The longitudinal speed of sound, shear modulus, maximum zone-centre phonon frequency without LO shift and minimum optical phonon frequency shown below were not measured but calculated, with PET-OMat-S in UPET, for 9 crystals of four elements.

| crystal | structure | longitudinal speed of sound (km/s) | shear modulus (GPa) | max. phonon at Γ, no LO shift (cm⁻¹) | min. optical phonon at Γ (cm⁻¹) |
|---|---|---|---|---|---|
| ZnCdW2O8 | P2 | 4.84 | 40.62 | 836.2 | 81.35 |
| NiMoPb2O6 | Fm-3m | 5.00 | 56.97 | 772.5 | -122.19 |
| MgAl4CoO8 | F-43m | 8.94 | 95.14 | 738.3 | 209.79 |
| AlRuBi2O6 | R-3 | 4.87 | 60.38 | 650.7 | 94.41 |
| CoPd2PtSi4 | Pm | 5.42 | 65.37 | 414.9 | 78.60 |
| Al5Co2NiIr2 | P2/m | 5.78 | 89.10 | 402.9 | 106.24 |
| Al2In3Bi2As3 | R3m | 3.56 | 20.82 | 328.6 | 22.93 |
| TaCo4Ni2Mo | Amm2 | 5.82 | 109.84 | 282.1 | 108.88 |
| In6Sb3As2P | P3m1 | 3.61 | 19.91 | 281.5 | 22.93 |

The longitudinal speed of sound and the shear modulus generally go up together here: where the longitudinal speed of sound is higher, the shear modulus is usually higher too. Not every pair follows the trend, however. NiMoPb2O6 has a higher longitudinal speed of sound than AlRuBi2O6, with 5.00 km/s compared with 4.87 km/s, but its shear modulus of 56.97 GPa is lower than the 60.38 GPa of AlRuBi2O6. If we separate the crystals that contain cobalt from the others, we find a mean longitudinal speed of sound of 6.49 km/s for these 4 and 4.38 km/s for the remaining ones. Of all the crystals listed, MgAl4CoO8 has the highest longitudinal speed of sound (8.94 km/s) and Al2In3Bi2As3 the lowest (3.56 km/s).

Here is a point that often confuses beginners. When a table of phonon frequencies shows a negative number, it is reporting an imaginary frequency, and an imaginary frequency means that the structure is not stable in the form shown.